## Minimum direct gaps of crystals that contain aluminium

Calculations with HSE06@PBE in GPAW give the minimum direct gaps for the 13 crystals that contain aluminium in the table below. The crystal structures used here had been relaxed beforehand with LDA. The mean atomic mass is not a result of the calculations. It follows directly from the formula of each crystal.

| crystal | minimum direct gap (eV) | mean atomic mass (u) |
|---|---|---|
| AlBN2 (P3m1) | 6.43 | 16.45 |
| AlBN2 (P-4m2) | 4.46 | 16.45 |
| Al3GaO6 (R3) | 7.10 | 24.67 |
| AlGaO3 (R3c) | 6.08 | 28.94 |
| NbAlO4 (Cmmm) | 3.45 | 30.65 |
| Al3AsP2 (I-4m2) | 2.57 | 36.30 |
| Al2Ga3InN6 (Cm) | 3.25 | 38.50 |
| Al2AsP (Pmn2_1) | 2.04 | 39.96 |
| Al2InP3 (I-4m2) | 2.52 | 43.62 |
| Al4GaAs5 (Imm2) | 2.11 | 55.23 |
| AlGaInAs3 (P3m1) | 1.08 | 72.72 |
| Al3GaSb4 (P-4m2) | 1.53 | 79.71 |
| AlGa3Sb4 (Cm) | 0.79 | 90.40 |

If we compare two crystals, the one with the higher mean atomic mass will in most cases have the smaller minimum direct gap. One exception: Al3GaO6 has a higher mean atomic mass than AlBN2 (P-4m2) (24.67 u against 16.45 u), while its minimum direct gap is larger (7.10 eV against 4.46 eV). The mean minimum direct gap is 5.54 eV for the 3 crystals that contain oxygen and 2.68 eV for all the others.